This table covers 13 crystals of four elements. Its columns give the formation energy and minimum direct gap. The numbers come from LDA calculations run in the unnamed code. Note the mean atomic mass in the table. It depends only on the formula and is not a calculation result.

```
crystal	structure	mean atomic mass (u)	formation energy (eV/atom)	minimum direct gap (eV)
Tl4GeSnF12	P-3m1	69	-2.38	4.053
TiTl4SnF12	P-3m1	67	-2.64	3.653
Sr2ZrHfO6	P4/mmm	54	-3.63	3.631
Li2TaSbO6	C2/m	41	-2.43	3.431
NaLaZr2O6	Fm-3m	44	-3.36	2.650
SrCaSn2O6	I-42m	46	-2.56	2.379
SrSc2SnO6	R32	39	-3.04	1.415
ZnGa2SiO6	I4/m	33	-1.87	1.142
InBiSO2	I4mm	78	-1.17	0.976
MgZn3Sn2Se6	P31m	78	-0.51	0.641
Cs2TiI5Br	I4mm	114	-1.56	0.641
ZrPtSe2S2	P2/m	85	-0.91	0.492
Ga2In2Se3S	P3m1	80	-0.51	0.386
```

Let us start with the minimum direct gap. Tl4GeSnF12 has the largest minimum direct gap in the table, at 4.053 eV. Ga2In2Se3S has the smallest, at 0.386 eV. A pattern appears when we sort by minimum direct gap. As the minimum direct gap becomes larger, the formation energy mostly becomes lower. Some crystals may break the pattern. Not every crystal follows this trend. Compare Tl4GeSnF12 with NaLaZr2O6. Tl4GeSnF12 has the larger minimum direct gap of the two, 4.053 eV against 2.650 eV. Yet its formation energy is higher, −2.38 eV/atom against −3.36 eV/atom. Likewise, Li2TaSbO6 and SrSc2SnO6 do not fit the tendency. The minimum direct gap of Li2TaSbO6, 3.431 eV, is larger than the 1.415 eV of SrSc2SnO6. Even so, Li2TaSbO6 has the higher formation energy. Its value is −2.43 eV/atom, while SrSc2SnO6 has −3.04 eV/atom. Take the 3 crystals that contain selenium. Their minimum direct gap averages 0.506 eV. The other crystals average 2.397 eV.